The following table holds calculated values. It gives the distance to the site's neighbours and change in volume per atom for 10 point defects in crystals that contain lithium. The calculations used SevenNet-l3i5+D3(BJ) in SevenNet 0.13.0.

```
crystal	crystal structure	defect	mean distance to neighbours (Å)	change in volume (%)
LiAlO2	P4_12_12	25% Cd	2.358	9.491
Li2CdSnS4	Pmn2_1	As-doped, cell of 32 atoms	2.526	0.971
LiAg3Cl4	P-43m	16.7% Mg	2.383	0.931
LiInO2	R-3m	N-doped, cell of 28 atoms	2.248	0.824
Li3Bi	Fm-3m	S-doped, cell of 32 atoms	2.620	-2.115
BaLi2MgAsPO8	P3	25% Hg	2.544	5.480
Li2ZrTeO6	R3	V-doped, cell of 40 atoms	1.910	-0.859
LiLa4AuO8	Cmmm	Sr-doped, cell of 28 atoms	2.483	0.563
LiTaO3	R3c	Re-doped, cell of 40 atoms	2.139	1.311
LiBiCl6	R-3	Zn-doped, cell of 32 atoms	2.483	-0.615
```

No clear link between the distance to the site's neighbours and the change in volume per atom appears in this table. No crystal in the table has a change in volume per atom above that of LiAlO2 with 25% Cd, which is 9.491 %. None has a change in volume per atom below that of S-doped Li3Bi, which is −2.115 %.